The following table holds the volume per atom and maximum zone-centre phonon frequency without LO shift of 12 crystals of three elements. The values come from calculations in UPET with PET-MAD-S 1.6.

```
crystal   structure  volume per atom (Å³)  max. phonon at Γ, no LO shift (cm⁻¹)
Sc2GeTe4      I-4m2                 29.53                                218.82
Na7Pt4Sb         R3                 25.49                                234.83
MgCuSe2       P-6m2                 22.03                                306.53
Al2AsP           C2                 21.70                                435.92
SrZn2P2       P-3m1                 20.49                                298.78
Ag2AuSn       F-43m                 18.99                                113.51
TaNbRu6      P4/mmm                 14.56                                213.53
TaVSi2         Cmmm                 14.34                                399.21
Zr5NbN6        C2/m                 11.96                                506.33
Li2AgF3      I4/mmm                 11.74                                472.59
TiAlN2        P-4m2                 11.35                                717.16
LiCoO2         R-3m                  7.99                                600.87
```

The volume per atom and the maximum zone-centre phonon frequency without LO shift tend to move in opposite directions: where the volume per atom is larger, the maximum zone-centre phonon frequency without LO shift is mostly lower. MgCuSe2 and TaNbRu6 depart from this tendency. The volume per atom of MgCuSe2 is larger (22.03 Å³ against 14.56 Å³), but its maximum zone-centre phonon frequency without LO shift is higher (306.53 cm⁻¹ against 213.53 cm⁻¹). The comparison of Na7Pt4Sb with Ag2AuSn gives a further exception. Although the volume per atom of Na7Pt4Sb is larger (25.49 Å³ against 18.99 Å³), its maximum zone-centre phonon frequency without LO shift is higher than that of Ag2AuSn (234.83 cm⁻¹ against 113.51 cm⁻¹). The volume per atom is largest for Sc2GeTe4, at 29.53 Å³, and smallest for LiCoO2, at 7.99 Å³.